### Calculated density, formation energy and minimum direct gap of crystals of four elements

Here we collect the density, formation energy and minimum direct gap of 6 crystals of four elements. The values come from calculations with LDA, run in VASP 6.6.1.

```
crystal    structure  density (g/cm³)  formation energy (eV/atom)  minimum direct gap (eV)
Hf2TaIrO8       Cmm2            10.23                       -3.04                     0.73
NbPb2BiO6       Pmm2             8.39                       -1.93                     1.41
LaLuAl2O6      I-42m             7.64                       -3.72                     3.74
Ba2TiSnO6       Amm2             6.77                       -3.06                     2.75
BaCdSbF       P4/nmm             6.76                       -1.93                     0.15
La2ScAlO6     P4/mmm             6.36                       -3.75                     2.82
```

LaLuAl2O6 has the largest minimum direct gap in the table, 3.74 eV. BaCdSbF has the smallest, 0.15 eV. The formation energy tends to fall as the minimum direct gap rises. When the minimum direct gap is larger, the formation energy is mostly lower. An exception is NbPb2BiO6. Its minimum direct gap of 1.41 eV is larger than the 0.73 eV of Hf2TaIrO8. Its formation energy of -1.93 eV/atom is higher than the -3.04 eV/atom of Hf2TaIrO8. Volumes from LDA are usually slightly smaller than measured ones, so densities are slightly too high.